Listed here are 10 crystals that contain aluminium together with their bulk modulus and Young's modulus, each obtained from a MACE-MPA-0 calculation in MACE.

| crystal | structure | bulk modulus (GPa) | Young's modulus (GPa) |
|---|---|---|---|
| Al8Cu3Ag | C222 | 98.3 | 83.5 |
| AlBO3 | R-3c | 215.6 | 321.0 |
| Nb4AlGa3 | Pmmm | 172.5 | 126.1 |
| TiAl4W | F-43m | 200.7 | 221.5 |
| AlNiCu | I4mm | 144.9 | 103.8 |
| Al2CoNi | Imm2 | 177.6 | 223.3 |
| Al8SbP7 | R3m | 89.0 | 103.8 |
| Al2InBAs4 | Cm | 66.5 | 74.2 |
| Al2InAsP2 | P3m1 | 78.5 | 85.6 |
| Al5NiAg2 | Pmm2 | 92.8 | 75.5 |

At 321.0 GPa, the Young's modulus of AlBO3 is the highest listed here. The lowest value, 74.2 GPa, is that of Al2InBAs4. As a rule, though with some exceptions, the crystals with the higher bulk moduli also have the higher Young's moduli. Not every pair follows the pattern. For Al8Cu3Ag and Al8SbP7, the bulk moduli are 98.3 GPa and 89.0 GPa, so Al8Cu3Ag has the higher bulk modulus, yet the Young's moduli are 83.5 GPa and 103.8 GPa, and the Young's modulus of Al8Cu3Ag is the lower one.